Computed minimum direct gap and ionisation energy for films that contain mercury

I calculated the minimum direct gap and ionisation energy of 14 films that contain mercury with PBE in SIESTA, and the table below lists the results. Geometries: relaxed earlier with PBEsol, then kept fixed for these calculations.

| crystal | crystal structure | film | minimum direct gap (eV) | ionisation energy (eV) |
|---|---|---|---|---|
| ScGaHgO4(11-20) | R3m | 5.0 Å | 2.579 | 6.3 |
| Zn3CdHgS5(11-20) | R3m | 3.9 Å | 2.708 | 6.0 |
| Zn3Hg2SeS4(11-20) | R3m | 5.9 Å | 2.215 | 6.0 |
| Zn2CdHgS4(010) | Cm | 5.9 Å | 2.353 | 5.8 |
| Be3HgSe2S2(11-20) | R3m | 5.5 Å | 1.442 | 5.7 |
| ZnHgSe2(11-20) | P3m1 | 8.3 Å | 1.532 | 5.7 |
| MgZnHgTe3(11-20) | P3m1 | 9.0 Å | 1.782 | 5.3 |
| Cd3HgTe3Se(11-20) | R3m | 4.5 Å | 2.073 | 5.3 |
| Hg2AsI(11-20) | R3m | 6.7 Å | 1.930 | 5.2 |
| MgHgO2(11-20) | P3m1 | 5.1 Å | 1.698 | 5.2 |
| CdHg2Te3(11-20) | P3m1 | 4.6 Å | 1.860 | 5.1 |
| Zn2HgTe2Se(11-20) | P3m1 | 6.4 Å | 1.738 | 5.1 |
| MgHg4Te5(100) | I-4m2 | 9.2 Å | 1.140 | 5.1 |
| HgTe(10-10) | wurtzite | 15.9 Å | 0.488 | 4.9 |

The ionisation energy and the minimum direct gap tend to rise together in this table, although a few rows break the pattern. I note Be3HgSe2S2(11-20) as an exception. Against CdHg2Te3(11-20), it has the higher ionisation energy (5.7 eV against 5.1 eV), while its minimum direct gap is smaller (1.442 eV against 1.860 eV). The minimum direct gap of Zn3CdHgS5(11-20), 2.708 eV, is the largest minimum direct gap here, while that of HgTe(10-10), 0.488 eV, is the smallest minimum direct gap. I split the table: the 4 crystals that contain cadmium average 2.248 eV in minimum direct gap, the remaining ones 1.654 eV.